Crystals that contain arsenic: Debye temperature and elastic constant C33

Collected below are 9 crystals that contain arsenic and their Debye temperature and elastic constant C33, each value the result of a MACE-MPA-0 calculation in MACE.

| crystal | structure | elastic Debye temperature (K) | C33 (GPa) |
|---|---|---|---|
| B2AsP | P-4m2 | 658 | 236 |
| Ni6BAs2 | P-62m | 381 | 201 |
| CrCoAsP | P3m1 | 399 | 193 |
| MnPtAs | P4_2/mmc | 204 | 190 |
| Al3SbAs2 | P3m1 | 312 | 124 |
| AlIn4As3P2 | R3m | 255 | 114 |
| Al3Ga4BiAs6 | I-4m2 | 269 | 94 |
| BeCdPb2As4 | I-42m | 180 | 63 |
| K6BiAs | P4/mmm | 139 | 15 |

As a rule, elastic constant C33 and Debye temperature rise together in this table. MnPtAs and Al3Ga4BiAs6 go against this tendency. MnPtAs has the higher elastic constant C33 (190 GPa against 94 GPa), yet its Debye temperature is lower than that of Al3Ga4BiAs6: 204 K compared with 269 K. Looking at elastic constant C33 alone, B2AsP leads with 236 GPa, and K6BiAs trails with 15 GPa. Among the 3 crystals that contain phosphorus, the mean elastic constant C33 is 181 GPa. For all the others it is 114 GPa. Whether all of these crystals can be made is a question such calculations do not answer, and a few exist only on paper.